**Selenium vacancies: outward shift of the neighbours and maximum shift of a host atom**

Collected below are 8 selenium vacancies and their outward shift of the neighbours and maximum shift of a host atom, each value the result of a PET-OMAD-S+D3(BJ) calculation in UPET.

| crystal | crystal structure | defect | mean outward shift of neighbours (Å) | max. shift of a host atom (Å) |
|---|---|---|---|---|
| InSe | R3m | Se vacancy (site 2 of 2), −0.5% biaxial strain in the (0001) plane, cell of 27 atoms | −0.4 | 0.433 |
| Al2TeSe | R3m | Se vacancy, cell of 27 atoms | −0.4 | 0.417 |
| Mg4TeSe3 | R3m | Se vacancy (site 2 of 3), −3% biaxial strain in the (0001) plane, cell of 31 atoms | −0.2 | 0.404 |
| Bi3Te2Se | P3m1 | Se vacancy (site 2 of 2), cell of 35 atoms | −0.3 | 0.264 |
| Sb2Se3 | R-3m | Se vacancy (3-fold site), cell of 34 atoms | −0.1 | 0.176 |
| WMoSe4 | P-6m2 | Se vacancy (next to 3 W), cell of 23 atoms | −0.1 | 0.061 |
| W2Mo2Se5S3 | Pm | Se vacancy (site 2 of 5), cell of 23 atoms | 0.0 | 0.054 |
| WMoSe2S2 | P3m1 | Se vacancy (next to 3 W), cell of 23 atoms | 0.0 | 0.037 |

By and large, the larger the outward shift of the neighbours, the smaller the maximum shift of a host atom. The Se vacancy in Mg4TeSe3 and the Se vacancy in Bi3Te2Se go against this tendency. The Se vacancy in Mg4TeSe3 has the larger outward shift of the neighbours (−0.2 Å against −0.3 Å), yet its maximum shift of a host atom is larger than that of the Se vacancy in Bi3Te2Se: 0.404 Å compared with 0.264 Å. Split the table in two. The 3 crystals that contain molybdenum average 0.0 Å in outward shift of the neighbours, the remainder −0.3 Å.